Listed below are 12 point defects in crystals that contain chlorine. For each, the defect formation energy and maximum shift of a host atom were obtained by calculation with PET-OMat-S+D3(BJ) in UPET 0.3.1.

<table>
<tr><th>crystal</th><th>crystal structure</th><th>defect</th><th>defect formation energy (eV)</th><th>max. shift of a host atom (Å)</th></tr>
<tr><td>Ti2BrN2Cl</td><td>R3m</td><td>Ti vacancy (site 2 of 2), cell of 23 atoms</td><td>9.971</td><td>0.1</td></tr>
<tr><td>CsSrCl3</td><td>Cmcm</td><td>Cl vacancy (4-fold site), cell of 29 atoms</td><td>4.731</td><td>0.2</td></tr>
<tr><td>Cs2ScAgCl6</td><td>Fm-3m</td><td>Ag-on-Cs antisite, cell of 30 atoms</td><td>4.473</td><td>0.8</td></tr>
<tr><td>K4Br3Cl</td><td>Im-3m</td><td>Br vacancy, cell of 31 atoms</td><td>3.995</td><td>0.3</td></tr>
<tr><td>NbS2Cl2</td><td>C2/m</td><td>Cl vacancy, cell of 29 atoms</td><td>3.048</td><td>0.2</td></tr>
<tr><td>Sr4CaCl10</td><td>Immm</td><td>Ca interstitial, cell of 31 atoms</td><td>1.919</td><td>0.2</td></tr>
<tr><td>CsAuCl3</td><td>I4/mmm</td><td>Cu interstitial, cell of 31 atoms</td><td>0.664</td><td>1.6</td></tr>
<tr><td>BiSCl</td><td>Pnma</td><td>Cl interstitial, cell of 25 atoms</td><td>0.662</td><td>0.6</td></tr>
<tr><td>Ag4Br3Cl</td><td>Pm-3m</td><td>Br interstitial, cell of 33 atoms</td><td>0.566</td><td>0.9</td></tr>
<tr><td>HfCl4</td><td>P2/c</td><td>Hf vacancy, cell of 29 atoms</td><td>−0.247</td><td>2.2</td></tr>
<tr><td>Ag4I3Cl</td><td>P3m1</td><td>Cl-on-I antisite (site 2 of 3), cell of 32 atoms</td><td>−0.385</td><td>1.1</td></tr>
<tr><td>LiPdClO6</td><td>P312</td><td>Pd interstitial, cell of 28 atoms</td><td>−2.781</td><td>0.5</td></tr>
</table>

The highest defect formation energy in the table belongs to the Ti vacancy in Ti2BrN2Cl, with 9.971 eV, and the lowest to the Pd interstitial in LiPdClO6, with −2.781 eV. The maximum shift of a host atom and the defect formation energy tend to move in opposite directions across the table. A counterexample is provided by the Cu interstitial in CsAuCl3 and the Pd interstitial in LiPdClO6. The maximum shift of a host atom is 1.6 Å for the Cu interstitial in CsAuCl3 and 0.5 Å for the Pd interstitial in LiPdClO6, so that of the Cu interstitial in CsAuCl3 is larger. The defect formation energy is 0.664 eV for the Cu interstitial in CsAuCl3 and −2.781 eV for the Pd interstitial in LiPdClO6, so that of the Cu interstitial in CsAuCl3 is higher. The 3 crystals that contain bromine have a mean defect formation energy of 4.844 eV. For the remaining crystals the mean is 1.343 eV.

The defects are neutral, and their energies refer to atoms exchanged with the pure elements.